# Results for films with (110) faces: surface energy and mean nearest-neighbour distance

The table lists the surface energy and mean nearest-neighbour distance of 12 films with (110) faces, calculated with EAM in LAMMPS 22 Jul 2025.

| crystal | crystal structure | film | surface energy (J/m²) | mean nearest-neighbour distance (Å) |
|---|---|---|---|---|
| TiW6(110) | C2/m | 8.6 Å | 2.7 | 2.69 |
| Ta3Co2Mo(110) | Fmm2 | 8.6 Å | 2.2 | 2.56 |
| TiAu4(110) | I4/m | 13.7 Å | 1.2 | 2.80 |
| NiCu3(110) | Pmmm | 4.1 Å | 2.3 | 2.50 |
| Fe3Ni(110) | Fm-3m | 7.9 Å | 1.6 | 2.42 |
| Co(110) | fcc | 6.2 Å | 2.7 | 2.42 |
| TaNi2(110) | I4/mmm | 6.7 Å | 1.9 | 2.43 |
| Ag8Au(110) | I4/mmm | 12.2 Å | 0.9 | 2.84 |
| FePt(110) | P4/mmm | 7.6 Å | 2.7 | 2.58 |
| AlNi(110) | CsCl type | 22.3 Å | 1.9 | 2.44 |
| FeCoPt2(110) | Pmmm | 8.8 Å | 2.5 | 2.56 |
| Fe(110) | bcc | 7.9 Å | 1.7 | 2.47 |

A nearly equal mean nearest-neighbour distance, 2.42 Å for Co(110) and 2.43 Å for TaNi2(110), does not mean a similar surface energy. The values are 2.7 J/m² and 1.9 J/m². The surface energy does not follow the mean nearest-neighbour distance in any recognisable way within this table.